Below are the change in volume per atom and maximum atomic spin moment for 8 point defects in crystals that contain silver. I computed every value with PBEsol in VASP.

| crystal | crystal structure | defect | change in volume (%) | max. spin moment of an atom (μB) |
|---|---|---|---|---|
| CsAgO | I4/mmm | 25% Pb | 5.2 | 0.2 |
| Al2CoAg | P4/mmm | 12.5% Ge, −2.4% biaxial strain in the (001) plane | 1.2 | 0.5 |
| Cs2YAgCl6 | Fm-3m | Sr-doped, cell of 40 atoms | 1.1 | 0.2 |
| AlAgS2 | I-42d | As-doped, cell of 32 atoms | 1.0 | 0.2 |
| GaAgTe2 | I-42d | Ti-doped, cell of 32 atoms | 0.4 | 0.7 |
| Ni7Ag | Fm-3m | 14.3% Co | 0.1 | 1.7 |
| CsAgBr2 | Cmcm | S-doped, cell of 32 atoms | -1.2 | 0.1 |
| CsAg2Br3 | Cmcm | S-doped, cell of 24 atoms | -3.1 | 0.2 |

In these crystals the change in volume per atom and the maximum atomic spin moment look unrelated.